For 16 crystals of three elements, the density, formation energy and mean nearest-neighbour distance were calculated with r2SCAN, using the unnamed code, and the results are collected in the table. Unlike the other columns, the mean atomic mass needs no calculation. It is fixed by the chemical formula.

\begin{tabular}{lrrrrr}
\hline
crystal & structure & density (g/cm³) & formation energy (eV/atom) & mean atomic mass (u) & mean nearest-neighbour distance (Å) \\
\hline
CoNiSn2 & Pmma & 8.607 & -0.06 & 88.76 & 2.5364 \\
Ta2Al3C4 & P6\_3/mmc & 8.134 & -0.41 & 54.54 & 2.0507 \\
WSiO4 & I4\_1md & 8.120 & -2.27 & 45.99 & 1.7865 \\
InTlS2 & I222 & 6.077 & -0.47 & 95.83 & 2.7183 \\
In5AgSe8 & F-43m & 5.867 & -0.64 & 93.84 & 2.6511 \\
ZrTiO4 & I4\_1/a & 5.226 & -3.53 & 33.85 & 1.8952 \\
MgScCu2 & Heusler & 5.100 & -0.21 & 49.09 & 2.7485 \\
CuPSe & Pnma & 4.965 & -0.19 & 57.83 & 2.2266 \\
GaIn3P4 & P-43m & 4.597 & -0.40 & 67.26 & 2.4531 \\
Ti5NbO10 & Amm2 & 4.356 & -3.07 & 30.76 & 1.9316 \\
TaVO5 & Cmmm & 4.329 & -2.52 & 44.56 & 1.8268 \\
In2TeS4 & I4/m & 4.309 & -0.52 & 69.35 & 2.5286 \\
MgZnF4 & I4\_1md & 4.097 & -3.21 & 27.61 & 1.9945 \\
VGeS4 & I4\_1md & 3.668 & -0.49 & 41.97 & 2.2860 \\
Mg3SbAs & Cmme & 3.446 & -0.50 & 53.92 & 2.7119 \\
Cr3MoO12 & Pmm2 & 3.382 & -1.60 & 27.75 & 1.6816 \\
\hline
\end{tabular}

The highest formation energy in this set belongs to CoNiSn2 (-0.06 eV/atom) and the lowest to ZrTiO4 (-3.53 eV/atom). As a rule, where the mean atomic mass is higher, the formation energy is higher too. Compare In5AgSe8 with MgScCu2: although In5AgSe8 has the higher mean atomic mass, 93.84 u as opposed to 49.09 u, its formation energy (-0.64 eV/atom) is lower than that of MgScCu2 (-0.21 eV/atom). A further exception is InTlS2: its mean atomic mass of 95.83 u is higher than that of CuPSe (57.83 u), yet its formation energy of -0.47 eV/atom is lower than that of CuPSe, which is -0.19 eV/atom. Although MgZnF4 (27.61 u) and Cr3MoO12 (27.75 u) hardly differ in mean atomic mass, the formation energy is -3.21 eV/atom for the first and -1.60 eV/atom for the second.